Results for crystals that contain oxygen, shear modulus and density

All 9 crystals that contain oxygen in the table were run through SevenNet with SevenNet-l3i5 to obtain their shear modulus and density.

| crystal | shear modulus (GPa) | density (g/cm³) |
|---|---|---|
| Mg2ZnGeO4 (P4mm) | 19.67 | 4.2 |
| Nb3VO8 (Pmmm) | 59.32 | 5.3 |
| AlInAg2O4 (P1) | 38.94 | 6.6 |
| Ca2ZnCdO4 (P4/mmm) | 61.72 | 5.1 |
| MgTiSnO5 (Cmc2_1) | 59.62 | 4.5 |
| Li4Al3GaO8 (P1) | 52.56 | 3.0 |
| MgZn5O6 (Cm) | 40.29 | 5.0 |
| MgScZnAl3O8 (R3m) | 85.53 | 3.9 |
| Cu2SiO4 (I4_1/amd) | 41.34 | 4.7 |

MgScZnAl3O8 has the highest shear modulus of the set, 85.53 GPa, while the lowest shear modulus is that of Mg2ZnGeO4, 19.67 GPa. Across these crystals, shear modulus and density do not follow each other in any evident way.